# Table: elastic constant C44, minimum optical phonon frequency and elastic constant C11 for crystals of space group P4mm

For 10 crystals of space group P4mm we calculated the elastic constant C44, minimum optical phonon frequency and elastic constant C11 with PET-OMat-S in UPET 0.3.1, and the results are in the table below.

| crystal | C44 (GPa) | min. optical phonon at Γ (cm⁻¹) | C11 (GPa) |
|---|---|---|---|
| ScAl2GaN4 | 189.88 | 138.2 | 450 |
| CoNiSiSn | 66.56 | 113.0 | 162 |
| TaNbW2 | 65.25 | 111.9 | 346 |
| ScTaMnCo | 56.25 | 105.3 | 287 |
| Hf2TiVN4 | 95.51 | 104.6 | 448 |
| Cd2Fe3Ni3C2 | 58.13 | 94.8 | 287 |
| Fe2PdPt | 61.44 | 80.7 | 241 |
| Al3NiAgIr | 63.72 | 61.1 | 242 |
| Cs2Mg2BiSb | 8.91 | 49.0 | 39 |
| Ti2Nb2Cu5Ag | 40.21 | 47.1 | 143 |

- There is a rough trend that the minimum optical phonon frequency is higher where the elastic constant C44 is higher.
- Al3NiAgIr and ScTaMnCo do not follow this. The elastic constant C44 of Al3NiAgIr is higher (63.72 GPa versus 56.25 GPa), but its minimum optical phonon frequency of 61.1 cm⁻¹ is lower than the 105.3 cm⁻¹ of ScTaMnCo.
- Likewise, Hf2TiVN4 has the higher elastic constant C44 when set against TaNbW2 (95.51 GPa and 65.25 GPa), yet its minimum optical phonon frequency is lower, with 104.6 cm⁻¹ for Hf2TiVN4 and 111.9 cm⁻¹ for TaNbW2.
- The minimum optical phonon frequency ranges from 47.1 cm⁻¹ for Ti2Nb2Cu5Ag up to 138.2 cm⁻¹ for ScAl2GaN4.